Point defects in crystals that contain scandium, with calculated maximum gap near the Fermi level, maximum shift of a host atom and outward shift of the neighbours

For 10 point defects in crystals that contain scandium, the maximum gap near the Fermi level, maximum shift of a host atom and outward shift of the neighbours given here were computed at the PBE level using VASP.

```
crystal,crystal structure,defect,max. gap near the Fermi level (eV),max. shift of a host atom (Å),mean outward shift of neighbours (Å)
ScAlGaN3,P3m1,"Ga-on-Sc antisite, cell of 24 atoms",1.142,0.05,-0.03
Sc2AlBiO6,R3,"Bi vacancy, cell of 39 atoms",2.726,0.35,0.02
ScAl2GaO6,R3,"Sc-on-Ga antisite, cell of 40 atoms",4.625,0.09,0.06
Y3Sc2AlN6,P3m1,"Sc-on-Y antisite (site 2 of 3), cell of 36 atoms",0.231,0.07,-0.07
Sc3AlN4,C2/m,"Al-on-Sc antisite (site 1 of 2), cell of 32 atoms",0.491,0.08,-0.07
Sc2GaN3,P-3m1,"N vacancy (next to 3 Ga and 3 Sc), cell of 23 atoms",0.208,0.06,0.05
ScTaO4,Cmmm,"O vacancy (next to 2 Sc and 1 Ta), cell of 23 atoms",2.546,0.17,0.07
ScInN2,R-3m,"N vacancy, cell of 27 atoms",1.486,0.13,0.02
ScAlN2,R-3m,"N vacancy (next to 6 Sc), cell of 31 atoms",0.407,0.05,0.04
ScAlMgO4,R3m,"Mg vacancy, +0.5% biaxial strain in the (0001) plane, cell of 27 atoms",3.996,0.16,0.15
```

Taken as a whole, the entries with a larger maximum shift of a host atom also show a larger maximum gap near the Fermi level in most cases. One departure concerns the O vacancy in ScTaO4 and the Sc-on-Ga antisite in ScAl2GaO6. The maximum shift of a host atom is 0.17 Å for the O vacancy in ScTaO4 and 0.09 Å for the Sc-on-Ga antisite in ScAl2GaO6, while the maximum gap near the Fermi level is 2.546 eV and 4.625 eV respectively, so the maximum gap near the Fermi level of the O vacancy in ScTaO4 is smaller despite the larger maximum shift of a host atom. The maximum gaps near the Fermi level range from 0.208 eV for the N vacancy in Sc2GaN3 to 4.625 eV for the Sc-on-Ga antisite in ScAl2GaO6. Splitting the table by whether the crystals contain oxygen gives mean maximum gaps near the Fermi level of 3.473 eV for those 4 and 0.661 eV for the rest.